Worked example: ionisation energy and electron affinity of films with (11-20) faces

In this exercise we look at 9 films with (11-20) faces. For each one, the ionisation energy and electron affinity were calculated with PBE, using CP2K. All crystal structures were first relaxed with r2SCAN, and the calculations were then done on those structures.

```
crystal            crystal structure             film  ionisation energy (eV)  electron affinity (eV)
MgCdS2(11-20)                   P3m1           12.2 Å                     6.3                    4.01
Ge2SnTe2Se(11-20)               P3m1            4.2 Å                     4.9                    3.98
Ga4SbAsP2(11-20)                 R3m            8.1 Å                     4.9                    3.87
AlGa2InSb4(11-20)                R3m            4.4 Å                     4.9                    3.70
Si3Ge2Sn(11-20)                 P3m1  6.0 Å, H-capped                     4.7                    3.25
BaAgBi(11-20)               P6_3/mmc            4.9 Å                     3.6                    2.79
LiNbO2(11-20)               P6_3/mmc            5.7 Å                     2.9                    2.78
BaNa2S2(11-20)                 P-3m1           11.4 Å                     4.3                    2.04
Rb2PtC2(11-20)                 P-3m1            5.5 Å                     1.1                    0.56
```

There is a clear tendency here: where the electron affinity is larger, the ionisation energy is usually higher too. An exception appears with BaAgBi(11-20) and BaNa2S2(11-20). Although BaAgBi(11-20) has the larger electron affinity (2.79 eV against 2.04 eV), its ionisation energy of 3.6 eV is lower than the 4.3 eV of BaNa2S2(11-20).